### The minimum direct gap and effective electron mass of selected crystals of space group P-3m1, as calculated

What follows is a table of minimum direct gap and effective electron mass for 7 crystals of space group P-3m1, computed with Quantum ESPRESSO at the rSCAN level. Structural relaxation was done in a separate, earlier step with r2SCAN, and the values here were computed on the resulting structures. No calculation is needed for the mean atomic mass, which is obtained from the composition given by the formula.

| crystal | minimum direct gap (eV) | mean atomic mass (u) | electron mass (mₑ) |
|---|---|---|---|
| Y2O3 | 5.1 | 45.2 | 0.80 |
| La2O3 | 4.4 | 65.2 | 0.95 |
| KAgCl2 | 3.2 | 54.5 | 0.39 |
| CsAgCl2 | 3.1 | 77.9 | 0.36 |
| RbAgCl2 | 3.1 | 66.1 | 0.37 |
| Cs2PtC2 | 1.4 | 97.0 | 0.33 |
| K2PtC2 | 1.0 | 59.5 | 0.25 |

A larger effective electron mass mostly goes together with a larger minimum direct gap in this set, with some exceptions. An example that runs the other way is La2O3, whose effective electron mass of 0.95 mₑ is larger than the 0.80 mₑ of Y2O3, while its minimum direct gap, 4.4 eV, is smaller than the 5.1 eV found for Y2O3.